**Calculated surface energy and mean nearest-neighbour distance of films that contain aluminium**

This section reports calculated surface energy and mean nearest-neighbour distance for 13 films that contain aluminium. All values were obtained with EAM as implemented in LAMMPS.

```
crystal        crystal structure    film  surface energy (J/m²)  mean nearest-neighbour distance (Å)
Al4Cu(001)                  Immm  21.1 Å                    1.0                                 2.65
AlNi(001)                  P2_13   4.6 Å                    1.8                                 2.40
TiTaAl8(110)                P2/m   7.6 Å                    1.1                                 2.74
Al2CoPt2(010)               Imm2   5.6 Å                    1.8                                 2.62
Al5NiAg2(110)               Pmm2   9.3 Å                    1.0                                 2.73
Al7Cu(110)                  Pmmm   4.6 Å                    1.0                                 2.74
Al3Cu(010)                  C2/m   6.9 Å                    1.2                                 2.61
AlCo(110)              CsCl type  22.2 Å                    2.8                                 2.41
Al3Ni(010)                  Pnma  11.0 Å                    1.4                                 2.44
AlCu(11-20)                 R-3m   8.3 Å                    1.4                                 2.57
Al2CoNi(001)                P2_1  13.7 Å                    2.6                                 2.39
MgAl(001)                   P2/m  22.7 Å                    0.6                                 2.88
AlAg3(100)                  Pmmn   9.2 Å                    0.9                                 2.83
```

Crystals with a higher surface energy tend to have a smaller mean nearest-neighbour distance, although the relation is not strict. One departure from the trend concerns TiTaAl8(110) and Al4Cu(001). With a surface energy of 1.1 J/m², TiTaAl8(110) lies above Al4Cu(001) at 1.0 J/m², but its mean nearest-neighbour distance, 2.74 Å, is larger than that of Al4Cu(001), 2.65 Å. No crystal in the table exceeds the surface energy of AlCo(110), which is 2.8 J/m², and none falls below that of MgAl(001), which is 0.6 J/m². Among the crystals in the table, 3 contain cobalt. Their mean surface energy is 2.4 J/m², while that of the rest is 1.1 J/m².